Data set of volume per atom and density of states near the Fermi level for crystals that contain palladium

The table below contains 12 crystals that contain palladium. For each of them it gives the volume per atom and density of states near the Fermi level, which were calculated with r2SCAN using the unnamed code.

| crystal | structure | volume per atom (Å³) | DOS within 0.2 eV of the Fermi level (states/eV per atom) |
|---|---|---|---|
| Ag3Pd | I4/mmm | 16.597 | 0.262 |
| AgAuPdSn2 | P3m1 | 20.617 | 0.301 |
| CuAgPdSn | R3m | 16.306 | 0.314 |
| CuAu2Pd3Sn2 | Pmm2 | 16.626 | 0.349 |
| In2Au2Pd | P-3m1 | 20.497 | 0.353 |
| Au2PdSn | P-6m2 | 20.745 | 0.447 |
| Ni2Pd2SiGe | P-6m2 | 12.982 | 0.545 |
| Pd2Pt2SiGe | P-6m2 | 14.647 | 0.546 |
| NbPd2 | I4/mmm | 15.900 | 0.609 |
| FeNiPd2 | P4/mmm | 13.274 | 0.624 |
| Fe5Ni2Pd2Pt | P4mm | 12.795 | 0.672 |
| PdPt3 | Cu3Au type | 15.152 | 1.690 |

Looking at the density of states near the Fermi level and the volume per atom side by side, one tends to fall as the other rises. Not every pair follows the trend. Au2PdSn, whose density of states near the Fermi level is higher than that of Ag3Pd (0.447 states/eV per atom versus 0.262 states/eV per atom), has a volume per atom of 20.745 Å³, which is larger than the 16.597 Å³ found for Ag3Pd. Of all crystals in the table, PdPt3 has the highest density of states near the Fermi level (1.690 states/eV per atom) and Ag3Pd the lowest (0.262 states/eV per atom).